The table below lists the outward shift of the neighbours and defect formation energy of 16 point defects in crystals that contain sulfur, all of which were calculated with MACE-MPA-0+D3(BJ) in MACE 0.3.16.

```
crystal      crystal structure                                                      defect  mean outward shift of neighbours (Å)  defect formation energy (eV)
Mo2SeS3                   P3m1                          S-on-Se antisite, cell of 24 atoms                                −0.018                          −0.5
Mo4Se7S                     Pm            S-on-Se antisite (site 4 of 7), cell of 24 atoms                                −0.022                          −0.4
Cd3SeS2                   P3m1                          S-on-Se antisite, cell of 24 atoms                                −0.077                          −0.3
Cu2ZnSnS4                I-42m                         Zn-on-Sn antisite, cell of 32 atoms                                −0.112                           0.0
BiSbTe2S                    Cm                  Sb vacancy (6-fold site), cell of 29 atoms                                −0.086                           1.2
Sn2Se3S                   P3m1          Se-on-Sn antisite (next to 6 Se), cell of 24 atoms                                −0.045                           1.6
Sn4Se3S5                  P3m1           Se-on-Sn antisite (site 2 of 4), cell of 36 atoms                                −0.027                           1.9
HfSnS4                   P-3m1                  S vacancy (next to 3 Sn), cell of 23 atoms                                −0.009                           1.9
ZrHf2TiS8                    –  S vacancy (next to 1 Hf and 2 Ti), sheet, cell of 35 atoms                                 0.372                           2.0
Cd4Hg2Se3S3                 Cm                  Cd vacancy (site 4 of 4), cell of 23 atoms                                −0.250                           2.7
AlGaS3                     R3c                                Ga vacancy, cell of 39 atoms                                 0.012                           3.2
WSeS                         –                          W vacancy, sheet, cell of 35 atoms                                −0.107                           3.4
WTeS                     P-6m2                                 S vacancy, cell of 23 atoms                                −0.015                           3.7
KPH2SO3                     Cm                   O vacancy (next to 1 H), cell of 31 atoms                                −0.911                           3.8
Mo4Te3SeS4                  Cm  Te-on-Mo antisite (next to 4 S and 2 Te), cell of 24 atoms                                 0.176                           4.0
MgS                     P6_3mc                  Mg vacancy (site 1 of 4), cell of 47 atoms                                −0.029                           6.0
```

Among these crystals, the S vacancy in ZrHf2TiS8 has the largest outward shift of the neighbours, at 0.372 Å, while the O vacancy in KPH2SO3 has the smallest, at −0.911 Å. No consistent trend links the defect formation energy to the outward shift of the neighbours across these crystals. Defect energies are reported for neutral defects, with atoms exchanged against the pure elements.